The following table contains calculated mean nearest-neighbour distance, Young's modulus, density and density of states near the Fermi level for 13 crystals that contain platinum. All calculations used HSE06 and were run in the unnamed code.

```json
[
  {"crystal": "CoPtH6 (R-3)", "mean nearest-neighbour distance (Å)": 1.65, "Young's modulus (GPa)": 76.24, "density (g/cm³)": 7.46, "DOS within 0.2 eV of the Fermi level (states/eV per atom)": 0.06},
  {"crystal": "NiPtSi2 (Pmn2_1)", "mean nearest-neighbour distance (Å)": 2.34, "Young's modulus (GPa)": 214.12, "density (g/cm³)": 9.56, "DOS within 0.2 eV of the Fermi level (states/eV per atom)": 0.23},
  {"crystal": "PtSi2 (Pnnm)", "mean nearest-neighbour distance (Å)": 2.38, "Young's modulus (GPa)": 222.55, "density (g/cm³)": 8.83, "DOS within 0.2 eV of the Fermi level (states/eV per atom)": 0.26},
  {"crystal": "Al2NiPt (Heusler)", "mean nearest-neighbour distance (Å)": 2.58, "Young's modulus (GPa)": 139.03, "density (g/cm³)": 9.71, "DOS within 0.2 eV of the Fermi level (states/eV per atom)": 0.29},
  {"crystal": "TaPt2 (I4/mmm)", "mean nearest-neighbour distance (Å)": 2.73, "Young's modulus (GPa)": 232.89, "density (g/cm³)": 19.70, "DOS within 0.2 eV of the Fermi level (states/eV per atom)": 0.29},
  {"crystal": "CoPtSi (half-Heusler)", "mean nearest-neighbour distance (Å)": 2.36, "Young's modulus (GPa)": 232.34, "density (g/cm³)": 11.62, "DOS within 0.2 eV of the Fermi level (states/eV per atom)": 0.30},
  {"crystal": "NbPt2 (I4/mmm)", "mean nearest-neighbour distance (Å)": 2.74, "Young's modulus (GPa)": 234.36, "density (g/cm³)": 16.66, "DOS within 0.2 eV of the Fermi level (states/eV per atom)": 0.35},
  {"crystal": "PtPb (NiAs type)", "mean nearest-neighbour distance (Å)": 2.80, "Young's modulus (GPa)": 96.28, "density (g/cm³)": 15.17, "DOS within 0.2 eV of the Fermi level (states/eV per atom)": 0.36},
  {"crystal": "NbAl5Pt2 (I4/mmm)", "mean nearest-neighbour distance (Å)": 2.58, "Young's modulus (GPa)": 181.01, "density (g/cm³)": 8.38, "DOS within 0.2 eV of the Fermi level (states/eV per atom)": 0.36},
  {"crystal": "Pt3Re (I4/mmm)", "mean nearest-neighbour distance (Å)": 2.73, "Young's modulus (GPa)": 404.84, "density (g/cm³)": 21.70, "DOS within 0.2 eV of the Fermi level (states/eV per atom)": 0.49},
  {"crystal": "Pt2WMo (P4/mmm)", "mean nearest-neighbour distance (Å)": 2.69, "Young's modulus (GPa)": 422.46, "density (g/cm³)": 18.48, "DOS within 0.2 eV of the Fermi level (states/eV per atom)": 0.55},
  {"crystal": "CoPt3 (Cu3Au type)", "mean nearest-neighbour distance (Å)": 2.74, "Young's modulus (GPa)": 218.32, "density (g/cm³)": 18.29, "DOS within 0.2 eV of the Fermi level (states/eV per atom)": 0.57},
  {"crystal": "Ta3Pt (Pm-3n)", "mean nearest-neighbour distance (Å)": 2.66, "Young's modulus (GPa)": 301.57, "density (g/cm³)": 17.82, "DOS within 0.2 eV of the Fermi level (states/eV per atom)": 0.91}
]
```

The values of Young's modulus span the interval between 76.24 GPa, for CoPtH6, and 422.46 GPa, for Pt2WMo. There is a broad tendency for the Young's modulus to increase with the density: entries with a higher density mostly show a higher Young's modulus. PtPb and PtSi2 depart from this trend: PtPb has the higher density (15.17 g/cm³ against 8.83 g/cm³), yet its Young's modulus is lower (96.28 GPa against 222.55 GPa). The same departure from the trend is seen for TaPt2 and Ta3Pt: the density is higher for TaPt2 (19.70 g/cm³) than for Ta3Pt (17.82 g/cm³), but the Young's modulus of TaPt2 (232.89 GPa) is lower than that of Ta3Pt (301.57 GPa).